The table holds 16 crystals of space group P-4m2. It lists their mean nearest-neighbour distance, density of states near the Fermi level and band gap. Quantum ESPRESSO was used to compute these with LDA.

```
crystal    mean nearest-neighbour distance (Å)  DOS within 0.2 eV of the Fermi level (states/eV per atom)  band gap (eV)
Co3Ni3Pt2                                2.514                                                        1.2           0.00
TiNbO4                                   1.954                                                        0.8           0.00
RbGaCuN2                                 2.180                                                        0.8           0.00
Li2TaSe2                                 2.515                                                        0.8           0.00
NbSiC2                                   1.946                                                        0.6           0.00
KNbCuN2                                  2.190                                                        0.5           0.00
Li2CrSe2                                 2.487                                                        0.4           0.00
GaSbN2                                   2.030                                                        0.4           0.00
Cu2NF                                    1.907                                                        0.3           0.00
TaSiC2                                   1.949                                                        0.2           0.00
Al2AsN                                   2.065                                                        0.2           0.00
Si2GeC                                   2.045                                                        0.2           0.00
Tl2BiSb                                  2.876                                                        0.2           0.00
Si3C                                     2.038                                                        0.1           0.00
InB3P4                                   2.038                                                        0.1           0.00
Al2PN                                    2.043                                                        0.1           0.00
```

Of all crystals here, Tl2BiSb has the largest mean nearest-neighbour distance. Its value is 2.876 Å. The smallest mean nearest-neighbour distance is that of Cu2NF, at 1.907 Å. There is no clear trend of the mean nearest-neighbour distance with the density of states near the Fermi level in this table.